### Band gaps for a set of crystals that contain titanium

Here are the band gaps I calculated for 8 crystals that contain titanium, using PBE as implemented in GPAW 26.7.0. I should add that the structures used here had already been relaxed with PBEsol. The mean atomic mass is listed only for reference, since it follows from the formula rather than from the calculations.

```
crystal     structure  mean atomic mass (u)  band gap (eV)
BaTi2SnO6        Imm2                    45           1.39
TiNb5W2C4          Pm                    77           0.00
TiSiO4         I4_1md                    23           1.64
ZrTiSnPbO6       Imm2                    56           1.62
TiO2             C2/m                    27           2.84
TiNiGe           Pnma                    60           0.00
BaTi2PbO6        I4mm                    54           1.96
HfTiMoN3         P3m1                    61           0.00
```

The mean atomic mass and the band gap broadly run against each other here, so that a higher mean atomic mass usually comes with a smaller band gap. Not every pair fits, though. ZrTiSnPbO6 has a mean atomic mass of 56 u and BaTi2SnO6 one of 45 u, so ZrTiSnPbO6 is the one with the higher mean atomic mass, and still its band gap of 1.62 eV is larger than the 1.39 eV of BaTi2SnO6. The mean band gap is 1.89 eV for the 5 crystals that contain oxygen and 0.00 eV for all the others. The band gaps from PBE tend to be smaller than measured band gaps.